**Films with (100) faces: mean nearest-neighbour distance and surface energy**

The mean nearest-neighbour distance and surface energy below are computed values. We got them with PET-OMat-S in UPET 0.3.1, for 16 films with (100) faces.

| crystal | crystal structure | film | mean nearest-neighbour distance (Å) | surface energy (J/m²) |
|---|---|---|---|---|
| LiCoPO4(100) | I-4 | 11.9 Å | 1.66 | 0.622 |
| Li2CrF6(100) | P4_2/mnm | 4.6 Å | 1.79 | 0.755 |
| CrMoO4(100) | Cmmm | 6.5 Å | 1.87 | 1.512 |
| Sc4AlN5(100) | C2/m | 4.5 Å | 1.99 | 3.108 |
| MnCoF4(100) | Cmmm | 6.7 Å | 2.03 | 0.502 |
| ZrHfO4(100) | P2_1 | 10.1 Å | 2.06 | 1.661 |
| NiSi(100) | Pnma | 10.4 Å | 2.29 | 1.971 |
| CoNi6(100) | C2/m | 14.9 Å | 2.44 | 2.331 |
| MnFeNiPd(100) | Ama2 | 6.5 Å | 2.52 | 1.611 |
| Cu2Pt(100) | I4/mmm | 5.5 Å | 2.53 | 1.670 |
| ZnAl4Pd(100) | I422 | 9.3 Å | 2.55 | 0.925 |
| TaWSi4(100) | Cmmm | 4.6 Å | 2.56 | 1.867 |
| Hf2TaSi2(100) | P4/mbm | 6.8 Å | 2.58 | 2.510 |
| BaNbMnAs2(100) | I-4m2 | 4.0 Å | 2.65 | 0.997 |
| SrBrF(100) | P4/nmm | 6.3 Å | 2.69 | 0.452 |
| Cd4HgTe5(100) | Imm2 | 9.2 Å | 2.82 | 0.166 |

The mean nearest-neighbour distance doesn't tell you much about the surface energy here. They aren't related in any clear way. The mean nearest-neighbour distance runs from 1.66 Å for LiCoPO4(100) up to 2.82 Å for Cd4HgTe5(100). The mean nearest-neighbour distance of ZnAl4Pd(100) is 2.55 Å. For Hf2TaSi2(100) it's 2.58 Å. Almost the same. But the surface energy is 0.925 J/m² for one and 2.510 J/m² for the other.